**Comparing crystals with the wurtzite structure by elastic constant C44 and lattice parameter c**

This page gives calculated elastic constant C44 and lattice parameter c for 17 crystals with the wurtzite structure. The calculations were done in SIESTA 5.4.2 at the LDA level.

| crystal | C44 (GPa) | c (Å) |
|---|---|---|
| MgTe | 10.75 | 7.3726 |
| GaN | 94.32 | 5.1630 |
| MgSe | 14.16 | 6.7521 |
| MgS | 17.86 | 6.3797 |
| GaAs | 35.41 | 6.5460 |
| CdO | 19.28 | 5.5432 |
| AgH | 26.90 | 5.0118 |
| CdTe | 11.31 | 7.4586 |
| AlSb | 23.95 | 7.1200 |
| HgS | 14.13 | 6.5178 |
| AlN | 115.82 | 4.9512 |
| AgI | 4.40 | 7.3984 |
| CdS | 14.83 | 6.6213 |
| InAs | 22.67 | 7.0248 |
| CdSe | 12.87 | 6.9634 |
| GaP | 44.11 | 6.3011 |
| BN | 351.86 | 4.1867 |

On the whole, the elastic constant C44 and the lattice parameter c move in opposite directions: a higher elastic constant C44 tends to come with a smaller lattice parameter c. AlSb and HgS go the other way. Although the elastic constant C44 of AlSb (23.95 GPa) is higher than that of HgS (14.13 GPa), the lattice parameter c of AlSb (7.1200 Å) is larger than that of HgS (6.5178 Å).